Here we give the electron affinity, minimum direct gap and ionisation energy of 10 films with (11-20) faces. The values come from vdW-DF2 calculations in SIESTA 5.4.2. The atomic positions and cells had been relaxed with PBEsol before these runs.

```
crystal            crystal structure    film  electron affinity (eV)  minimum direct gap (eV)  ionisation energy (eV)
Sc3C2F(11-20)                  P-3m1   5.0 Å                     2.9                      0.3                    3.08
AlIn4Sb5(11-20)                  R3m   9.1 Å                     3.9                      0.9                    4.65
GaInSbAs(11-20)                  R3m  10.8 Å                     4.2                      0.5                    4.76
Al3SbAs2(11-20)                 P3m1   8.3 Å                     4.1                      1.4                    5.20
CsKBr2(11-20)                  P-3m1   7.1 Å                     1.5                      3.9                    5.34
AlGaInN3(11-20)                 P3m1   4.9 Å                     4.6                      0.8                    5.38
Al2Ga2InP5(11-20)                R3m   7.8 Å                     4.1                      1.8                    5.61
GaInN2(11-20)                   P3m1   6.7 Å                     4.8                      0.9                    5.75
ZnCd2HgO4(11-20)                P3m1   8.7 Å                     5.2                      0.7                    5.86
InGaZnO4(11-20)                  R3m   6.6 Å                     5.0                      1.7                    6.63
```

The table shows a trend. When the electron affinity is larger, the ionisation energy is mostly higher too. Among the departures from this tendency is AlIn4Sb5(11-20). Its electron affinity of 3.9 eV exceeds the 1.5 eV of CsKBr2(11-20), whereas its ionisation energy (4.65 eV) is lower than the 5.34 eV found for CsKBr2(11-20). Of all crystals here, InGaZnO4(11-20) has the highest ionisation energy. Its value is 6.63 eV. The lowest ionisation energy belongs to Sc3C2F(11-20), with 3.08 eV.